For 14 films with (11-20) faces, the mean nearest-neighbour distance, work function, band gap and surface energy were calculated with r2SCAN using the unnamed code, and the results are collected in the table.

| crystal | crystal structure | film | mean nearest-neighbour distance (Å) | work function (eV) | band gap (eV) | surface energy (J/m²) |
|---|---|---|---|---|---|---|
| TiAl4(11-20) | R-3m | 8.8 Å | 2.73 | 3.707 | 0.00 | 1.32 |
| SiC(11-20) | R-3m | 10.8 Å | 1.71 | 4.900 | 0.00 | 2.75 |
| YNbN2(11-20) | P6_3/mmc | 7.9 Å | 2.15 | 3.145 | 0.00 | 2.45 |
| NbS(11-20) | NiAs type | 4.9 Å | 2.43 | 3.604 | 0.00 | 1.13 |
| NbN(11-20) | WC type | 4.4 Å | 2.11 | 3.825 | 0.00 | 3.22 |
| Cd3SeS2(11-20) | P-3m1 | 5.8 Å | 2.70 | 4.980 | 0.00 | 0.83 |
| TaNbC2(11-20) | P-6m2 | 7.3 Å | 2.08 | 4.116 | 0.00 | 2.48 |
| LaCo2Ge(11-20) | R-3m | 8.1 Å | 2.43 | 3.381 | 0.00 | 1.43 |
| Ta6C2N(11-20) | P312 | 5.4 Å | 2.08 | 3.767 | 0.00 | 3.63 |
| MgPb(11-20) | R-3m | 8.9 Å | 3.05 | 3.752 | 0.00 | 0.55 |
| GaInN2(11-20) | R-3m | 4.7 Å | 2.13 | 4.839 | 0.00 | 1.95 |
| Ni4PdPt2(11-20) | R3m | 5.3 Å | 2.46 | 4.727 | 0.00 | 2.06 |
| NbWCN(11-20) | P3m1 | 4.4 Å | 2.08 | 4.160 | 0.00 | 3.49 |
| Al6Cu3Ir(11-20) | P3m1 | 6.2 Å | 2.46 | 4.638 | 0.00 | 1.45 |

A higher surface energy tended to go with a smaller mean nearest-neighbour distance in this set. Comparing NbN(11-20) with TaNbC2(11-20) went against the tendency: the surface energy of NbN(11-20) was higher (3.22 J/m² against 2.48 J/m²), yet its mean nearest-neighbour distance was larger (2.11 Å against 2.08 Å).